Record of elastic constant C33 and electronic permittivity for crystals that contain oxygen

Below: elastic constant C33 and electronic permittivity for 7 crystals that contain oxygen, as calculated with PBEsol in VASP.

```
crystal    structure  C33 (GPa)  electronic relative permittivity
NaLiLu2O4      I-4m2     118.20                             3.738
NaReO4      I4_1/amd      46.70                             2.515
RbNaI2O8        R-3m      39.12                             2.780
GaInO3           R-3     271.47                             4.777
Al3InO6          R-3     300.52                             3.428
AlAgO2      P6_3/mmc     498.97                             5.951
NaHgAs3O6         R3      48.99                             4.284
```

In most cases, a crystal with a higher elastic constant C33 also showed a higher electronic permittivity. Al3InO6 and NaHgAs3O6 were one exception. Although Al3InO6 had the higher elastic constant C33 (300.52 GPa, against 48.99 GPa for NaHgAs3O6), its electronic permittivity of 3.428 was lower than the 4.284 of NaHgAs3O6. AlAgO2 came out with the highest electronic permittivity (5.951), while NaReO4 had the lowest electronic permittivity (2.515).